Formation energy, band gap and mean nearest-neighbour distance across crystals that contain indium

The table below lists the formation energy, band gap and mean nearest-neighbour distance of 12 crystals that contain indium, calculated with optPBE-vdW in VASP. Keep in mind that these calculations say nothing about whether each crystal can be made. Some are known only from calculations.

| crystal | formation energy (eV/atom) | band gap (eV) | mean nearest-neighbour distance (Å) |
|---|---|---|---|
| InCu2Au (P4/mmm) | −0.0259 | 0.0 | 2.7912 |
| InAg2Au (P4/mmm) | −0.0807 | 0.0 | 2.9599 |
| InNi2Au (P4/mmm) | −0.0932 | 0.0 | 2.7308 |
| ZnInBiTe (R3m) | −0.1612 | 0.0 | 2.8036 |
| Al5InSb6 (C222) | −0.2058 | 0.8 | 2.7195 |
| In3AgAs2Te2 (P-4m2) | −0.2298 | 0.0 | 2.7454 |
| ZnInPTe (R3m) | −0.3416 | 0.2 | 2.5078 |
| In2TeS2 (I4_1md) | −0.5428 | 1.4 | 2.5665 |
| GaInTeS2 (Cc) | −0.5977 | 1.6 | 2.4341 |
| Al5InP6 (C222) | −0.6413 | 1.8 | 2.4036 |
| InAgO2 (R-3m) | −1.2088 | 0.3 | 2.1344 |
| KInO2 (R-3m) | −1.4722 | 0.6 | 2.2957 |

Take InNi2Au and Al5InSb6: their mean nearest-neighbour distance hardly differs (2.7308 Å versus 2.7195 Å), yet their band gap is 0.0 eV and 0.8 eV. As a rule, the band gap goes down as the mean nearest-neighbour distance goes up, though not in every case. In2TeS2 and InAgO2 go against this: In2TeS2 has a mean nearest-neighbour distance of 2.5665 Å and InAgO2 one of 2.1344 Å, but the band gap is 1.4 eV for In2TeS2 and 0.3 eV for InAgO2, so that of In2TeS2 is larger. Splitting the table helps here: 3 crystals contain gold, with a mean band gap of 0.0 eV, against 0.7 eV for the others.